Results for crystals of space group P3m1: static permittivity, heat capacity at 300 K and electronic permittivity

PBEsol calculations in VASP give the static permittivity, heat capacity at 300 K and electronic permittivity shown below for 15 crystals of space group P3m1.

| crystal | static relative permittivity | isobaric heat capacity at 300 K (J/(K·mol of atoms)) | electronic relative permittivity |
|---|---|---|---|
| Mg2TeS | 8.1 | 22.9 | 5.1 |
| ZnBeS2 | 8.1 | 20.7 | 5.7 |
| ScAlN2 | 11.7 | 17.3 | 5.9 |
| MgZnSe2 | 8.8 | 23.4 | 6.0 |
| BeCdSeS | 8.9 | 22.3 | 6.2 |
| YAlN2 | 12.4 | 18.6 | 6.3 |
| ScInN2 | 13.0 | 19.2 | 6.9 |
| YGaN2 | 13.2 | 19.6 | 7.0 |
| MgZnTe2 | 9.7 | 23.8 | 7.2 |
| YScN2 | 17.1 | 19.7 | 7.2 |
| NaLi5Sb2 | 12.9 | 23.0 | 8.3 |
| Al2GaP3 | 11.2 | 21.1 | 9.1 |
| AlInP2 | 11.8 | 21.8 | 9.4 |
| HfSiC2 | 18.0 | 17.1 | 12.0 |
| TiSiC2 | 19.6 | 16.1 | 12.9 |

Values of heat capacity at 300 K run from 16.1 J/(K·mol of atoms) (TiSiC2) up to 23.8 J/(K·mol of atoms) (MgZnTe2). Where the heat capacity at 300 K is higher, the static permittivity is usually lower. Compared with ZnBeS2, NaLi5Sb2 has a higher heat capacity at 300 K (23.0 J/(K·mol of atoms), 20.7 J/(K·mol of atoms)) and still a higher static permittivity (12.9, 8.1). Likewise, YScN2 has a higher heat capacity at 300 K than ScAlN2 (19.7 J/(K·mol of atoms) versus 17.3 J/(K·mol of atoms)) but a higher static permittivity (17.1 versus 11.7). Similar heat capacity at 300 K, different static permittivity: ScAlN2 has 17.3 J/(K·mol of atoms) and 11.7, HfSiC2 has 17.1 J/(K·mol of atoms) and 18.0.